Here we give the volumes per atom of 19 crystals that contain yttrium. The values come from LDA calculations in GPAW. Unlike the other columns, the mean atomic mass follows directly from the formula.

| crystal | mean atomic mass (u) | volume per atom (Å³) |
|---|---|---|
| Y2TlAg (Heusler) | 122.52 | 23.72 |
| Lu3YPt4Sb4 (P-43m) | 156.76 | 21.94 |
| Y6SiPbC2 (P4/mmm) | 79.27 | 21.47 |
| YP (rock salt) | 59.94 | 21.42 |
| LaYAl4 (F-43m) | 55.96 | 20.36 |
| Y3AgIr2 (P-3m1) | 126.50 | 19.71 |
| CeYAl4 (F-43m) | 56.16 | 19.64 |
| YPt2 (cubic Laves) | 159.69 | 17.80 |
| YAlNi (P-62m) | 58.19 | 17.03 |
| YRh2 (cubic Laves) | 98.24 | 16.80 |
| Y3GaN4 (P-4m2) | 49.06 | 15.67 |
| YRh3C (Pm-3m) | 81.93 | 13.77 |
| La2YNbO7 (Ama2) | 51.97 | 13.55 |
| Y2O3 (P-3m1) | 45.16 | 12.77 |
| YRu3B2 (P6/mmm) | 68.96 | 12.55 |
| Y3NbO7 (Cmcm) | 42.87 | 12.34 |
| Y3ScGa2N6 (C2/m) | 44.60 | 11.85 |
| YMnO3 (P6_3/mmc) | 38.37 | 11.84 |
| LaYCo2O6 (R32) | 44.17 | 10.14 |

The table shows a trend. When the volume per atom is larger, the mean atomic mass is mostly higher too. YRh3C and LaYAl4 are a counterexample. With 20.36 Å³ against 13.77 Å³, LaYAl4 has the larger volume per atom. But its mean atomic mass is lower: 55.96 u, against 81.93 u for YRh3C. Y3AgIr2 and CeYAl4 are close in volume per atom, with 19.71 Å³ and 19.64 Å³. In mean atomic mass they are far apart, at 126.50 u and 56.16 u.

Measured volumes are usually slightly larger than those from LDA. As a result, the calculated densities are slightly too high.